### Table of volume per atom, bulk modulus and density for elemental crystals

This table gives volume per atom, bulk modulus and density for 8 elemental crystals. The values are not measured. They were calculated with PBE+D3, using CP2K.

```
crystal  structure  volume per atom (Å³)  bulk modulus (GPa)  density (g/cm³)
Se          P3_121                  25.7                  20              5.1
Te          P3_121                  33.4                  31              6.3
Sn          I4/mmm                  27.8                  48              7.1
Te          P4/mmm                  32.1                  57              6.6
Ge         diamond                  23.7                  58              5.1
Se           Pm-3m                  22.3                  78              5.9
As            C2/m                  20.1                  81              6.2
As             bcc                  18.7                  84              6.7
```

Crystals with a larger volume per atom mostly have a lower bulk modulus. This is a tendency, not a strict rule. The tendency does not hold for Te (P4/mmm) and Se (P3_121). For Te (P4/mmm), the volume per atom is 32.1 Å³ and the bulk modulus is 57 GPa. For Se (P3_121), they are 25.7 Å³ and 20 GPa. So Te (P4/mmm) has the larger volume per atom but the higher bulk modulus. Among these crystals, the bulk modulus ranges from 20 GPa for Se (P3_121) to 84 GPa for As (bcc).